### Calculated substitution energy and distance to the site's neighbours for arsenic-doped crystals

The table lists the substitution energy and distance to the site's neighbours of 9 arsenic-doped crystals, calculated with PBE in GPAW.

| crystal | crystal structure | defect | substitution energy (eV) | mean distance to neighbours (Å) |
|---|---|---|---|---|
| GaCuTeS | I2_12_12_1 | As-doped, cell of 32 atoms | 1.005 | 2.4229 |
| ZnHgTeSe | Pmm2 | As-doped, cell of 32 atoms | 0.987 | 2.5184 |
| BiSb3Te6 | – | As-doped, sheet, cell of 20 atoms | 0.944 | 2.7729 |
| SiGe | wurtzite | As-doped, cell of 36 atoms | 0.528 | 2.4633 |
| Si3Ge7 | R3m | As-doped, cell of 30 atoms | 0.432 | 2.5294 |
| Zn2PBr | R3m | As-doped, +1% biaxial strain in the (0001) plane, cell of 28 atoms | 0.204 | 2.3993 |
| Si5GeSn2 | R3m | As-doped, cell of 32 atoms | 0.186 | 2.6078 |
| BaSi2 | Pnma | As-doped, cell of 24 atoms | -0.200 | 2.4800 |
| GaSb | zinc blende | As-doped, cell of 32 atoms | -0.212 | 2.5459 |

With 1.005 eV, As-doped GaCuTeS shows the highest substitution energy of the crystals listed, whereas As-doped GaSb shows the lowest substitution energy, -0.212 eV. No clear relation between substitution energy and distance to the site's neighbours is apparent in this table. A mean substitution energy of 0.979 eV is found for the 3 crystals that contain tellurium, against 0.156 eV for the rest. Defect energies are for neutral defects, with atoms exchanged against the pure elements.